In the table, 11 point defects in crystals that contain nitrogen are given with their distance to the site's neighbours and maximum gap near the Fermi level, which were obtained from PBEsol calculations in VASP.

| crystal | crystal structure | defect | mean distance to neighbours (Å) | max. gap near the Fermi level (eV) |
|---|---|---|---|---|
| ScN | P6_3/mmc | Sn-doped, cell of 32 atoms | 2.17 | 0.605 |
| BN | wurtzite | 6.25% C | 1.58 | 4.478 |
| Si3N4 | P6_3/m | 16.7% Ga | 1.86 | 4.033 |
| Al2Ga3N5 | Cm | Cd-doped, cell of 30 atoms | 2.17 | 2.131 |
| NbNO | P2_1/c | 25% P | 2.27 | 0.256 |
| Hf3Ge3N8 | R3 | S-doped, cell of 28 atoms | 2.41 | 1.464 |
| Y2AlGaN4 | P2/m | Pb-doped, cell of 32 atoms | 2.32 | 1.120 |
| Al3InN4 | P-43m | C-doped, cell of 32 atoms | 2.02 | 1.494 |
| GaAlN2 | Pmn2_1 | Pb-doped, cell of 32 atoms | 2.25 | 1.727 |
| Sc3InN4 | C2/m | 12.5% C | 2.28 | 0.318 |
| YSc3AlN5 | Cm | Si-doped, cell of 30 atoms | 2.51 | 0.316 |

The largest distance to the site's neighbours in the table is found for Si-doped YSc3AlN5 (2.51 Å), the smallest for BN with 6.25% C (1.58 Å). In general, the distance to the site's neighbours is smaller where the maximum gap near the Fermi level is larger. S-doped Hf3Ge3N8 and NbNO with 25% P go against this. Although the maximum gap near the Fermi level of S-doped Hf3Ge3N8 (1.464 eV) is larger than that of NbNO with 25% P (0.256 eV), a larger distance to the site's neighbours is obtained for S-doped Hf3Ge3N8: 2.41 Å against 2.27 Å.